Each row of the table is one of 10 crystals of three elements, and the columns give the product of resistivity and mean free path, density of states near the Fermi level and basal-plane Drude plasma energy. All values come from calculations with PBEsol, run in VASP.

| crystal | structure | resistivity × mean free path (×10⁻¹⁶ Ω m²) | DOS within 0.2 eV of the Fermi level (states/eV per atom) | basal-plane Drude plasma energy (eV) |
|---|---|---|---|---|
| Ga2InCu | P4/mmm | 5.972 | 0.416 | 10.554 |
| TaRuN | P4/nmm | 8.676 | 0.717 | 6.307 |
| Al2NiAg | R3m | 10.155 | 0.466 | 5.943 |
| WMoN | R3m | 10.285 | 0.547 | 5.006 |
| SrRhAs | P6_3/mmc | 11.206 | 0.909 | 5.846 |
| AlCuPt2 | P3m1 | 11.827 | 0.377 | 6.426 |
| SrIrAs | P6_3/mmc | 12.049 | 0.779 | 5.921 |
| TaVSi | P3m1 | 12.949 | 0.611 | 4.555 |
| YRh2Ge2 | I4/mmm | 15.936 | 0.472 | 3.384 |
| BaMgIn3 | I-4m2 | 23.622 | 0.325 | 4.245 |

There is no clear connection between the density of states near the Fermi level and the product of resistivity and mean free path among these crystals. The highest density of states near the Fermi level in the table belongs to SrRhAs, at 0.909 states/eV per atom. The lowest belongs to BaMgIn3, at 0.325 states/eV per atom.